For 9 crystals that contain gallium we calculated effective hole mass, effective electron mass and band gap with LDA, using GPAW 26.7.0 with local orbitals, and collected the results in the table. All structures used here come from a prior relaxation with r2SCAN+D3(BJ).

| crystal | structure | hole mass (mₑ) | electron mass (mₑ) | band gap (eV) |
|---|---|---|---|---|
| Ga4TeSe3 | P3m1 | 0.156 | 0.09 | 0.4 |
| Ga2SeS | Cm | 0.327 | 0.29 | 0.9 |
| Ga3InSe4 | P3m1 | 0.161 | 0.09 | 0.5 |
| GaIn3Se3S | Cm | 0.173 | 0.10 | 0.4 |
| Ga3SbTe4Se2 | Pm | 0.403 | 0.36 | 0.4 |
| Ga3InS4 | P3m1 | 0.355 | 0.17 | 1.1 |
| GaIn3Se2S2 | Pm | 0.170 | 0.10 | 0.4 |
| Ga4TeSe3 | P2/m | 0.179 | 0.10 | 0.5 |
| Ga3In5S8 | P3m1 | 0.267 | 0.15 | 0.7 |

There is a tendency for the effective hole mass to be larger in crystals whose effective electron mass is larger. Compare Ga2SeS with Ga3InS4. With 0.29 mₑ, Ga2SeS has a larger effective electron mass than Ga3InS4 (0.17 mₑ), and still its effective hole mass of 0.327 mₑ is smaller than that of Ga3InS4, which is 0.355 mₑ. The largest effective hole mass in the table belongs to Ga3SbTe4Se2, at 0.403 mₑ. At the other end is Ga4TeSe3 (P3m1), with 0.156 mₑ. Calculations like these leave open whether every crystal can be made, and a few of them exist only on paper.